Calculated formation energy, mean nearest-neighbour distance and minimum direct gap: crystals of space group P4/nmm that contain fluorine

The table below collects the formation energy, mean nearest-neighbour distance and minimum direct gap for 15 crystals of space group P4/nmm that contain fluorine, computed with r2SCAN in VASP 6.6.1.

| crystal | formation energy (eV/atom) | mean nearest-neighbour distance (Å) | minimum direct gap (eV) |
|---|---|---|---|
| SrHF | -2.4461 | 2.5181 | 3.264 |
| BaCdPF | -2.0517 | 2.6759 | 1.450 |
| SrAgSF | -2.2781 | 2.5845 | 1.691 |
| BaSrF4 | -4.2220 | 2.5788 | 7.428 |
| BiOF | -1.9724 | 2.4352 | 3.723 |
| SrMnSbF | -2.0712 | 2.6311 | 1.129 |
| MnPbSbF | -1.0349 | 2.6581 | 0.529 |
| BaBrF | -3.5182 | 2.9169 | 5.407 |
| CaZnBiF | -1.7828 | 2.5983 | 0.537 |
| BaScGeF | -2.0664 | 2.7032 | 0.936 |
| YOF | -4.2452 | 2.3174 | 5.808 |
| BaIF | -3.2935 | 2.9971 | 4.511 |
| Na2InH4O4F | -1.5725 | 1.3567 | 3.863 |
| BaClF | -3.6433 | 2.8393 | 5.955 |
| CaMnSbF | -1.9934 | 2.5590 | 1.049 |

If we look down the formation energy column, MnPbSbF has the highest formation energy, -1.0349 eV/atom, while YOF has the lowest formation energy, -4.2452 eV/atom. As a rough rule in this table, a larger minimum direct gap goes along with a lower formation energy, with some exceptions. Not every pair fits. With 3.863 eV, Na2InH4O4F has a larger minimum direct gap than SrMnSbF (1.129 eV), and still its formation energy of -1.5725 eV/atom is higher than that of SrMnSbF, -2.0712 eV/atom. The 3 crystals that contain antimony have a mean formation energy of -1.6998 eV/atom, and the rest a mean of -2.7577 eV/atom.